Computed electron affinity and band gap of single layers

The table covers 13 single layers. Their electron affinity and band gap were not measured but calculated, using SCAN as implemented in VASP.

| crystal | electron affinity (eV) | band gap (eV) |
|---|---|---|
| GeBi2Te4 | 4.21 | 1.079 |
| MoTe2 | 3.74 | 1.254 |
| HfPtSe4 | 4.87 | 0.600 |
| ZrHfS4 | 5.23 | 1.532 |
| AlN | 2.14 | 3.427 |
| HfIN | 4.11 | 1.150 |
| BeAl2S4 | 3.16 | 2.225 |
| GeSe2 | 4.22 | 0.973 |
| Sb2Te3 | 4.24 | 0.788 |
| BiSbTe2Se | 4.46 | 0.814 |
| CdCl2 | 3.77 | 4.609 |
| InI | 2.54 | 2.613 |
| Bi2Se3 | 5.06 | 1.102 |

Of all entries, ZrHfS4 had the largest electron affinity, at 5.23 eV, and AlN the smallest, at 2.14 eV. A larger electron affinity tended to go with a smaller band gap in this table. An example that did not follow was ZrHfS4 against GeSe2. The electron affinity was 5.23 eV for ZrHfS4 and 4.22 eV for GeSe2, yet the band gap of ZrHfS4 (1.532 eV) was larger than that of GeSe2 (0.973 eV). Bi2Se3 compared with Sb2Te3 is an exception too. Although the electron affinity of Bi2Se3 is larger (5.06 eV against 4.24 eV), its band gap is larger: 1.102 eV against 0.788 eV. Of the crystals in the table, 3 contain hafnium. Their mean electron affinity was 4.74 eV, against 3.75 eV for the others. MoTe2 and CdCl2 showed that a similar electron affinity (3.74 eV against 3.77 eV) need not mean a similar band gap: they had 1.254 eV and 4.609 eV.